### Antimony vacancies: maximum shift of a host atom, defect formation energy and outward shift of the neighbours

Using PET-OMat-S in UPET, we obtained the maximum shift of a host atom, defect formation energy and outward shift of the neighbours of 17 antimony vacancies. The table shows them.

| crystal | crystal structure | defect | max. shift of a host atom (Å) | defect formation energy (eV) | mean outward shift of neighbours (Å) |
|---|---|---|---|---|---|
| GeSb2Te4 | R-3m | Sb vacancy, cell of 27 atoms | 0.23 | 0.3 | -0.1 |
| LaSbTe | P4/nmm | Sb vacancy, cell of 23 atoms | 0.06 | 1.1 | 0.0 |
| La2MnSb4 | P-4m2 | Sb vacancy (site 2 of 3), cell of 27 atoms | 0.05 | 1.3 | 0.0 |
| Hf2GaSb3 | P-4m2 | Sb vacancy (8-fold site), cell of 23 atoms | 0.24 | 2.0 | -0.1 |
| GaIn2Sb3 | P3m1 | Sb vacancy (next to 1 Ga and 3 In), cell of 23 atoms | 0.41 | 2.0 | -0.2 |
| Ga2SbAs | R3m | Sb vacancy (site 1 of 2), cell of 31 atoms | 0.49 | 2.3 | -0.3 |
| AlGa2Sb2P | P3m1 | Sb vacancy (next to 4 Ga), cell of 23 atoms | 0.46 | 2.4 | -0.2 |
| BaPtSb | P-6m2 | Sb vacancy, cell of 23 atoms | 0.26 | 2.4 | 0.3 |
| Al6GaSb7 | I-4m2 | Sb vacancy (site 1 of 4), cell of 27 atoms | 1.25 | 2.6 | -0.2 |
| GdSb | rock salt | Sb vacancy, cell of 31 atoms | 0.10 | 2.7 | 0.1 |
| Al5InSb6 | Pm | Sb vacancy (site 4 of 6), cell of 23 atoms | 1.06 | 2.8 | -0.2 |
| Al2Ga2Sb3As | R3m | Sb vacancy (site 3 of 3), cell of 31 atoms | 0.72 | 2.9 | -0.2 |
| Al4Ga2Sb5As | P3m1 | Sb vacancy (site 2 of 5), cell of 35 atoms | 0.79 | 3.0 | -0.4 |
| AlSb | Cmc2_1 | Sb vacancy, +1.2% biaxial strain in the (11-20) plane, cell of 31 atoms | 0.60 | 3.1 | -0.2 |
| Al2SbAs | C222 | Sb vacancy (site 1 of 2), cell of 23 atoms | 0.68 | 3.2 | -0.1 |
| MnNiSb | half-Heusler | Sb vacancy, cell of 23 atoms | 0.07 | 3.7 | 0.0 |
| B2SbAs | R3m | Sb vacancy, cell of 27 atoms | 0.32 | 4.7 | -0.1 |

The maximum shift of a host atom ranges from 0.05 Å for the Sb vacancy in La2MnSb4 to 1.25 Å for the Sb vacancy in Al6GaSb7. Crystals with a larger maximum shift of a host atom tend to have a smaller outward shift of the neighbours. An exception is the Sb vacancy in Al2SbAs. Its maximum shift of a host atom of 0.68 Å is larger than the 0.41 Å of the Sb vacancy in GaIn2Sb3. Its outward shift of the neighbours of -0.1 Å is larger than the -0.2 Å of the Sb vacancy in GaIn2Sb3. For the 7 crystals that contain aluminium, the maximum shift of a host atom averages 0.79 Å. The remaining crystals average 0.22 Å.